The following table gives calculated longitudinal speed of sound, Poisson's ratio and Debye temperature for 18 crystals that contain cobalt. The calculations used PET-OMat-S and were carried out in UPET 0.3.1.

```
crystal,longitudinal speed of sound (km/s),Poisson's ratio,elastic Debye temperature (K)
Fe4Co2NiPt (C2/m),4.795,0.324,356.71
MnFe3Co2 (P4/mmm),6.086,0.306,476.77
CoPd2PtSi4 (Pm),5.420,0.319,384.23
Mn2Al3InCo2 (Fmmm),5.622,0.291,429.18
CoPt2Si6 (Immm),5.088,0.406,276.81
CoNi2Cu (P4mm),5.668,0.310,444.92
Nb2Co9W (R3m),6.011,0.275,486.20
Co5RuW2 (Amm2),5.777,0.275,465.16
Fe7CoB4 (Cmm2),7.279,0.274,647.70
MgCo4S6 (R-3),6.316,0.286,474.69
CoNi3Si3Ge (Pm),6.197,0.321,458.03
HfCoSi (half-Heusler),4.905,0.326,329.08
FeCo4Ni3 (P-4m2),5.862,0.283,482.56
CoRhRu2 (P-6m2),6.059,0.283,468.55
MnCo2 (Fmmm),4.775,0.311,371.23
CoNiSiGe (Pmn2_1),5.914,0.319,436.01
Co2NiCu4Pt (P4mm),4.920,0.317,370.29
GaCoAgAu (P4mm),3.575,0.385,209.73
```

The table shows a positive tendency between longitudinal speed of sound and Debye temperature. A higher longitudinal speed of sound mostly comes with a higher Debye temperature. When CoNi3Si3Ge and FeCo4Ni3 are compared, the tendency is reversed: CoNi3Si3Ge has the higher longitudinal speed of sound, 6.197 km/s against 5.862 km/s, yet its Debye temperature is lower, 458.03 K against 482.56 K. The longitudinal speed of sound spans a range from 3.575 km/s for GaCoAgAu up to 7.279 km/s for Fe7CoB4.